For 8 crystals that contain indium, we calculated the formation energy and band gap with PBEsol, using Quantum ESPRESSO 7.5. The results are given below. Unlike the other columns, the mean atomic mass is derived from the formula rather than calculated.

| crystal | mean atomic mass (u) | formation energy (eV/atom) | band gap (eV) |
|---|---|---|---|
| Y2Sc5InN8 (C222) | 39.3 | -1.7074 | 0.403 |
| YAl2InN4 (Pmmm) | 39.2 | -0.7706 | 0.883 |
| Al2InAs2P (Cm) | 58.3 | -0.3804 | 1.203 |
| GaIn4As4P (R3m) | 86.0 | -0.2082 | 0.000 |
| AlIn4BN6 (P3m1) | 48.4 | -0.1596 | 0.150 |
| In2Au (C2/m) | 142.2 | -0.0884 | 0.000 |
| In3P2N (P3m1) | 70.1 | 0.0015 | 0.000 |
| GaInAsN (Pc) | 68.4 | 0.0108 | 0.000 |

A higher mean atomic mass is, in most cases, accompanied by a smaller band gap. Compared with Y2Sc5InN8, Al2InAs2P has a higher mean atomic mass (58.3 u against 39.3 u) but a larger band gap (1.203 eV against 0.403 eV), contrary to the trend. For the 3 crystals that contain aluminium, the mean band gap is 0.745 eV. The remaining crystals average 0.081 eV.

Whether each of these crystals can be synthesised is not established by such calculations. Some of them exist only on paper.